Calculated volume per atom and elastic constant C44 of crystals of space group P3m1

The table lists the volume per atom and elastic constant C44 of 13 crystals of space group P3m1, calculated with PET-OMat-S in UPET. The column of mean atomic mass is derived from the formula and is not a result of the calculations.

```
crystal       volume per atom (Å³)  mean atomic mass (u)  C44 (GPa)
MgMnTe2                       33.4                    84       10.0
TaSnPbC                       21.6                   130        3.3
MgCdS2                        24.6                    50       17.0
AlGa2InAs2N2                  18.3                    57       32.0
FeCuSbAs                      16.9                    79       20.2
AlCuIr                        13.9                    94       51.8
NiRhBiAs                      18.1                   111       27.8
TaSi5C6                       11.1                    33       88.9
NiAuPd2                       15.0                   117       39.9
Al3Bi2As                      30.0                    96       24.0
AgAuSn2                       24.0                   136       19.7
Si3SnC4                       11.9                    31      122.7
Zr3Al2W3C4                    13.9                    77      137.7
```

- In most cases, a crystal whose elastic constant C44 is higher has a smaller volume per atom.
- Compare Al3Bi2As with TaSnPbC: the elastic constant C44 is 24.0 GPa and 3.3 GPa, so Al3Bi2As has the higher elastic constant C44. The volume per atom of Al3Bi2As (30.0 Å³) is nevertheless larger than that of TaSnPbC (21.6 Å³).
- The elastic constant C44 ranges from 3.3 GPa for TaSnPbC to 137.7 GPa for Zr3Al2W3C4.
- Of the crystals in the table, 4 contain carbon. Their mean elastic constant C44 is 88.2 GPa, against 26.9 GPa for the remaining ones.